# Maximum shift of a host atom, outward shift of the neighbours and defect formation energy for a set of point defects in crystals that contain germanium

The table lists the maximum shift of a host atom, outward shift of the neighbours and defect formation energy of 12 point defects in crystals that contain germanium. All values were calculated with SevenNet-l3i5+D3(BJ) in SevenNet.

| crystal | crystal structure | defect | max. shift of a host atom (Å) | mean outward shift of neighbours (Å) | defect formation energy (eV) |
|---|---|---|---|---|---|
| ZrHfTiGeO8 | I-4 | O vacancy (next to 1 Ge), cell of 23 atoms | 0.32 | -0.317 | 3.86 |
| SiGe4SnN8 | P1 | N vacancy (site 2 of 8), cell of 27 atoms | 0.17 | -0.126 | 2.12 |
| GeAsSe | – | As vacancy, sheet, cell of 23 atoms | 0.73 | -0.067 | 0.74 |
| Ru2SiGe | P2_1 | Si vacancy, cell of 31 atoms | 0.22 | -0.028 | 2.78 |
| SiGeO4 | P-42_1m | O vacancy (next to 1 Ge and 2 Si), cell of 23 atoms | 0.41 | -0.008 | 5.02 |
| GeSeS | I2_12_12_1 | Se-on-S antisite, cell of 36 atoms | 0.07 | 0.059 | 0.30 |
| GeO2 | P4_2/mnm | Ge vacancy, cell of 47 atoms | 0.10 | 0.072 | 7.03 |
| Cs2Ge2Br3Cl3 | Cm | Br-on-Cl antisite (1-fold site), cell of 30 atoms | 0.13 | 0.134 | 0.27 |
| Ge3Sn | P3m1 | Sn-on-Ge antisite (site 2 of 6), cell of 32 atoms | 0.16 | 0.146 | -0.18 |
| GePbO4 | Cmmm | O vacancy (3-fold site), cell of 23 atoms | 0.19 | 0.183 | 1.91 |
| Si6GeC5 | P31m | Ge-on-C antisite (site 1 of 2), cell of 36 atoms | 0.41 | 0.359 | 3.54 |
| SrAlGeH | P3m1 | Al vacancy, cell of 35 atoms | 1.02 | 1.020 | 1.04 |

These data show no clear trend of maximum shift of a host atom with defect formation energy. The largest maximum shift of a host atom here is 1.02 Å, for the Al vacancy in SrAlGeH. The smallest is 0.07 Å, for the Se-on-S antisite in GeSeS. Defect energies refer to neutral defects. The reference for added or removed atoms is the pure elements.